# Computed volume per atom, density and band gap of crystals of three elements

For 18 crystals of three elements, the table gives volume per atom, density and band gap. The values come from r2SCAN+D3(BJ)-ATM calculations run in the unnamed plane-wave code.

```json
[
  {"crystal": "Ta2CN", "structure": "P3m1", "volume per atom (Å³)": 13.395, "density (g/cm³)": 12.022, "band gap (eV)": 0.0},
  {"crystal": "Nb2CuIr", "structure": "Pmm2", "volume per atom (Å³)": 15.314, "density (g/cm³)": 11.970, "band gap (eV)": 0.0},
  {"crystal": "DyZnTl", "structure": "P6_3/mmc", "volume per atom (Å³)": 22.821, "density (g/cm³)": 10.484, "band gap (eV)": 0.0},
  {"crystal": "Hf2CN4", "structure": "P-3m1", "volume per atom (Å³)": 12.222, "density (g/cm³)": 8.249, "band gap (eV)": 2.8},
  {"crystal": "Bi2SeO6", "structure": "Ccce", "volume per atom (Å³)": 13.805, "density (g/cm³)": 7.925, "band gap (eV)": 2.7},
  {"crystal": "Hg4Te3S", "structure": "Pmm2", "volume per atom (Å³)": 32.460, "density (g/cm³)": 7.784, "band gap (eV)": 0.0},
  {"crystal": "GaIn3O6", "structure": "R3", "volume per atom (Å³)": 11.824, "density (g/cm³)": 7.165, "band gap (eV)": 2.1},
  {"crystal": "ScTaO4", "structure": "P2/c", "volume per atom (Å³)": 11.576, "density (g/cm³)": 6.931, "band gap (eV)": 4.7},
  {"crystal": "Mo2Se3S", "structure": "P-6m2", "volume per atom (Å³)": 20.072, "density (g/cm³)": 6.355, "band gap (eV)": 0.7},
  {"crystal": "SnSiO4", "structure": "P-42_1m", "volume per atom (Å³)": 9.765, "density (g/cm³)": 5.974, "band gap (eV)": 3.0},
  {"crystal": "InGeTe3", "structure": "P-31m", "volume per atom (Å³)": 32.221, "density (g/cm³)": 5.878, "band gap (eV)": 0.8},
  {"crystal": "La4SeS3", "structure": "Pm-3m", "volume per atom (Å³)": 25.981, "density (g/cm³)": 5.838, "band gap (eV)": 0.0},
  {"crystal": "InClO", "structure": "Fddd", "volume per atom (Å³)": 15.913, "density (g/cm³)": 5.784, "band gap (eV)": 0.3},
  {"crystal": "YNbO4", "structure": "C2/c", "volume per atom (Å³)": 12.223, "density (g/cm³)": 5.566, "band gap (eV)": 4.1},
  {"crystal": "Al2GaAs3", "structure": "P3m1", "volume per atom (Å³)": 22.595, "density (g/cm³)": 4.268, "band gap (eV)": 1.7},
  {"crystal": "NbVO5", "structure": "Cm", "volume per atom (Å³)": 13.033, "density (g/cm³)": 4.074, "band gap (eV)": 2.1},
  {"crystal": "MgSiAs2", "structure": "I-42d", "volume per atom (Å³)": 23.103, "density (g/cm³)": 3.634, "band gap (eV)": 1.5},
  {"crystal": "TiBr2F2", "structure": "Cmmm", "volume per atom (Å³)": 24.329, "density (g/cm³)": 3.353, "band gap (eV)": 0.8}
]
```

As a rule, the entries with a larger volume per atom are those with a smaller band gap. Compare MgSiAs2 with Ta2CN. MgSiAs2 has the larger volume per atom, 23.103 Å³ against 13.395 Å³, and still its band gap of 1.5 eV is larger than the 0.0 eV of Ta2CN. For the 7 entries that contain oxygen, the mean band gap comes to 2.7 eV, while the rest come to 0.8 eV.